# Table of density of states near the Fermi level, band gap and mean nearest-neighbour distance for crystals that contain caesium

Below are density of states near the Fermi level, band gap and mean nearest-neighbour distance of 6 crystals that contain caesium. All values were calculated with r2SCAN in the unnamed code.

| crystal | structure | DOS within 0.2 eV of the Fermi level (states/eV per atom) | band gap (eV) | mean nearest-neighbour distance (Å) |
|---|---|---|---|---|
| Cs2AgPBr6 | P4/mmm | 0.147 | 0.000 | 2.851 |
| Cs2CuPBr6 | P4/mmm | 0.157 | 0.000 | 2.813 |
| CsRe2P2 | I4/mmm | 0.655 | 0.000 | 2.665 |
| CsAu2 | P6/mmm | 0.195 | 0.000 | 3.059 |
| CsN2 | I4/mmm | 0.647 | 0.000 | 1.794 |
| Cs2WCl6 | Fm-3m | 1.409 | 0.000 | 2.662 |

Mean nearest-neighbour distance tends to be smaller where density of states near the Fermi level is higher. Compare CsRe2P2 and CsN2. CsRe2P2 has a higher density of states near the Fermi level (0.655 states/eV per atom vs 0.647 states/eV per atom), but its mean nearest-neighbour distance is larger: 2.665 Å vs 1.794 Å. With density of states near the Fermi level at 0.655 states/eV per atom for CsRe2P2 and 0.647 states/eV per atom for CsN2, mean nearest-neighbour distance still separates them: 2.665 Å and 1.794 Å. CsAu2 has the largest mean nearest-neighbour distance at 3.059 Å. CsN2 has the smallest mean nearest-neighbour distance at 1.794 Å.